**Band gap and effective electron mass calculated for crystals of three elements**

The table below lists the band gap and effective electron mass of 9 crystals of three elements. All values were calculated with LAK in VASP 6.6.1. Before these calculations, the structures were relaxed with PBE.

| crystal | structure | band gap (eV) | electron mass (mₑ) |
|---|---|---|---|
| AlInO3 | Cm | 2.7 | 0.3 |
| Mg3ZnO4 | Cmmm | 4.2 | 0.3 |
| AlGaO3 | R3 | 4.6 | 0.3 |
| YAlN2 | I4_1/amd | 1.8 | 0.4 |
| HfWO5 | I4mm | 2.1 | 0.5 |
| NaBF4 | Cmcm | 8.3 | 0.6 |
| Rb2Pd3Se4 | Fddd | 1.2 | 0.8 |
| VInO4 | Cmmm | 1.0 | 1.0 |
| CrWO6 | Cmm2 | 1.1 | 1.2 |

In most cases, a larger band gap goes together with a smaller effective electron mass. Compare NaBF4 and AlInO3: the band gap is larger for NaBF4 (8.3 eV as opposed to 2.7 eV), yet the effective electron mass of NaBF4 is larger, at 0.6 mₑ against 0.3 mₑ.